The table lists the Debye temperature, bulk modulus and mean nearest-neighbour distance of 8 crystals of space group R3. All values were calculated with MACE-MPA-0+D3(BJ) in MACE.

```
crystal    elastic Debye temperature (K)  bulk modulus (GPa)  mean nearest-neighbour distance (Å)
Mg2SiSnO6                          674.9               166.2                                 1.89
Sc2AlInO6                          625.8               180.8                                 1.98
ScAlBi2O6                          393.1               112.3                                 2.03
ScGaIn2O6                          491.9               167.5                                 2.05
YGaIn2O6                           441.2               154.1                                 2.07
LaGaIn2O6                          399.1               136.2                                 2.08
LuY3O6                             441.0               143.9                                 2.21
Al3GaS6                            466.5               102.9                                 2.37
```

The table shows a tendency. The Debye temperature mostly grows with the bulk modulus. LaGaIn2O6 and Al3GaS6 form an exception. LaGaIn2O6 has the higher bulk modulus of the two, with 136.2 GPa against 102.9 GPa. Its Debye temperature, however, is lower, with 399.1 K against 466.5 K. Sc2AlInO6 has the highest bulk modulus in the table, at 180.8 GPa. Al3GaS6 has the lowest, at 102.9 GPa.